## Results for manganese-doped crystals: maximum atomic spin moment and density of states near the Fermi level

Each of the 8 manganese-doped crystals in the table has been treated with LDA in SIESTA 5.4.2, and the maximum atomic spin moment and density of states near the Fermi level given there are the results of these calculations. For the structures themselves, a prior relaxation with PBEsol was used.

```
crystal	crystal structure	defect	max. spin moment of an atom (μB)	DOS within 0.4 eV of the Fermi level (states/eV per atom)
SiGe2C	P3m1	Mn-doped, cell of 32 atoms	3.85	0.17
SiGe3Sn4	P3m1	Mn-doped, +3% biaxial strain in the (0001) plane, cell of 32 atoms	3.72	0.24
Al	hcp	Mn-doped, cell of 48 atoms	2.36	0.43
Ta2Nb2C3	R3m	Mn-doped, cell of 28 atoms	2.02	0.41
Co3Si	P6_3/mmc	Mn-doped, cell of 24 atoms	1.77	1.34
VFe2N3	P3m1	Mn-doped, cell of 24 atoms	1.05	0.74
TiVSi4	Amm2	Mn-doped, cell of 36 atoms	1.02	0.50
CoSi2	fluorite	Mn-doped, cell of 24 atoms	0.47	0.44
```

The highest density of states near the Fermi level in the table, 1.34 states/eV per atom, belongs to Mn-doped Co3Si, whereas Mn-doped SiGe2C has the lowest, 0.17 states/eV per atom. The table shows a general tendency for the density of states near the Fermi level to decrease with increasing maximum atomic spin moment, even if individual crystals depart from it. The tendency is not without exceptions. Thus Mn-doped Co3Si has a larger maximum atomic spin moment than Mn-doped CoSi2 (1.77 μB against 0.47 μB), yet its density of states near the Fermi level is higher: 1.34 states/eV per atom compared with 0.44 states/eV per atom.